### Films with (11-20) faces: surface energy and mean nearest-neighbour distance

Each row is one of 9 films with (11-20) faces, and the columns give its surface energy and mean nearest-neighbour distance as calculated with PET-OMat-S using UPET.

| crystal | crystal structure | film | surface energy (J/m²) | mean nearest-neighbour distance (Å) |
|---|---|---|---|---|
| AlBN2(11-20) | R3m | 5.7 Å | 0.25 | 1.59 |
| AlInBi2(11-20) | R-3m | 4.3 Å | 0.26 | 2.85 |
| ScInSe3(11-20) | P6_3/mmc | 6.5 Å | 0.34 | 2.58 |
| MgZn3CdS5(11-20) | R3m | 7.8 Å | 0.37 | 2.33 |
| ScCuTe2(11-20) | P3m1 | 6.4 Å | 0.42 | 2.65 |
| GaAlSb2(11-20) | P3m1 | 6.6 Å | 0.46 | 2.67 |
| HfVN2(11-20) | P-6m2 | 8.9 Å | 1.34 | 2.01 |
| FeNi(11-20) | R-3m | 7.6 Å | 2.34 | 2.42 |
| CoRh(11-20) | WC type | 6.5 Å | 2.36 | 2.50 |

There is no clear tendency between surface energy and mean nearest-neighbour distance among these crystals. Start with the extremes: the mean nearest-neighbour distance is largest for AlInBi2(11-20), at 2.85 Å, and smallest for AlBN2(11-20), at 1.59 Å.